**Table of effective hole mass and effective electron mass for crystals that contain sulfur**

Effective hole mass and effective electron mass of 10 crystals that contain sulfur, from LDA calculations in SIESTA. Crystal structures relaxed with PBEsol before these calculations. The mean atomic mass is not a calculated result. It follows from the formula.

```
crystal      structure  hole mass (mₑ)  mean atomic mass (u)  electron mass (mₑ)
HfSnS4             I-4           0.967                 70.91               0.598
Al2CdS4         spinel           0.665                 42.09               0.349
ZrSO             P2_13           0.621                 46.43               0.845
GeSeS               P1           0.487                 61.22               0.706
CaMgS2            Imma           0.451                 32.13               0.259
Mg3Zn2Se2S3        R3m           0.441                 45.78               0.162
Zn5Se2S3           R3m           0.358                 58.10               0.137
Mg2Zn4Te3S3       P3m1           0.294                 65.76               0.190
Zn2Cd3Se2S3        R3m           0.251                 72.21               0.101
Ga2AgAuS4       P222_1           0.245                 71.57               0.093
```

The largest effective electron mass belongs to ZrSO at 0.845 mₑ, the smallest effective electron mass to Ga2AgAuS4 at 0.093 mₑ. Where effective hole mass is larger, effective electron mass is mostly larger as well. Against the trend, HfSnS4 has a larger effective hole mass than ZrSO, 0.967 mₑ against 0.621 mₑ, while its effective electron mass of 0.598 mₑ is smaller than the 0.845 mₑ of ZrSO. Crystals that contain zinc (4 of them) average 0.148 mₑ in effective electron mass, against 0.475 mₑ for the others.